Elastic constant C12, Grüneisen parameter and shear modulus of crystals of space group I4_1/amd

These 8 crystals of space group I4_1/amd are listed with their elastic constant C12, Grüneisen parameter and shear modulus, which we calculated with PBEsol in VASP 6.6.1.

| crystal | C12 (GPa) | Grüneisen parameter at 300 K | shear modulus (GPa) |
|---|---|---|---|
| YTaO4 | 73 | 0.62 | 43 |
| Ge2C | 117 | 0.65 | 52 |
| YVO4 | 51 | 0.67 | 51 |
| LuVO4 | 56 | 0.69 | 55 |
| CaCrO4 | 23 | 0.83 | 29 |
| CrB | 199 | 1.52 | 244 |
| MoB | 208 | 1.73 | 218 |
| WB | 247 | 1.93 | 217 |

Looking at elastic constant C12, the range runs from 23 GPa for CaCrO4 up to 247 GPa for WB. As the elastic constant C12 goes up, the shear modulus mostly goes up with it. The trend fails for WB and CrB. WB leads in elastic constant C12, 247 GPa to 199 GPa, and yet its shear modulus of 217 GPa is lower than the 244 GPa of CrB.